The table below lists band gap and mean nearest-neighbour distance for 12 crystals of space group C2/m that contain oxygen, all calculated with r2SCAN+rVV10 in the unnamed plane-wave code.

```
crystal,band gap (eV),mean nearest-neighbour distance (Å)
Mg4Zn3O7,3.0,2.093
W2S3O3,0.0,2.003
Ti3Pb2O8,1.9,1.996
Mg4HfTiO8,3.4,1.983
Li2TaNbO6,4.1,1.978
LiGaCo2O4,0.0,1.920
NbGaO4,4.0,1.881
NbAlO4,4.0,1.856
In2Ge2O7,2.8,1.812
Mn2As2O7,1.1,1.760
Co2As2O7,1.4,1.756
Lu2Si2O7,5.2,1.729
```

In this table, the mean nearest-neighbour distance and the band gap show no clear relation to each other. The mean nearest-neighbour distance runs from 1.729 Å for Lu2Si2O7 up to 2.093 Å for Mg4Zn3O7.